Listed below are 15 crystals of space group P1 with their band gaps. The values were calculated in GPAW 26.7.0 at the r2SCAN level. The calculations used structures previously relaxed with PBE. The mean atomic mass in the table was not a result of the calculations but followed from the formula.

\begin{tabular}{lrr}
\hline
crystal & band gap (eV) & mean atomic mass (u) \\
\hline
In2Cu2Te2SeS & 0.23 & 90.4 \\
Na2Li2B2O5 & 4.62 & 14.7 \\
LiAuS2 & 0.47 & 67.0 \\
Al5InWO12 & 3.29 & 32.9 \\
Na7LiB4O10 & 4.25 & 16.9 \\
AlGaIn8As4P6 & 0.66 & 75.0 \\
Si2GeSnO8 & 3.58 & 31.3 \\
ScInSiGeO7 & 3.76 & 33.9 \\
Al6GaInB4As12 & 0.77 & 53.7 \\
Ga4In4As3P5 & 0.73 & 69.9 \\
ZrHfTi2S8 & 0.80 & 51.8 \\
ScAl2Ga2N5 & 2.38 & 30.8 \\
Al5GaWO12 & 3.40 & 30.6 \\
ZrSi2GeN4O2 & 3.68 & 30.8 \\
NaLi7B4O10 & 5.00 & 12.5 \\
\hline
\end{tabular}

Crystals with a larger band gap mostly had a lower mean atomic mass. ScInSiGeO7 and ScAl2Ga2N5 went against this. With a band gap of 3.76 eV, ScInSiGeO7 exceeded ScAl2Ga2N5, at 2.38 eV, yet the mean atomic mass of ScInSiGeO7 was 33.9 u and thus higher than the 30.8 u of ScAl2Ga2N5. Splitting the table into the 8 crystals that contain oxygen and the rest gave mean band gaps of 3.95 eV and 0.86 eV. Of the crystals in the table, NaLi7B4O10 had the largest band gap, at 5.00 eV, and In2Cu2Te2SeS the smallest, at 0.23 eV.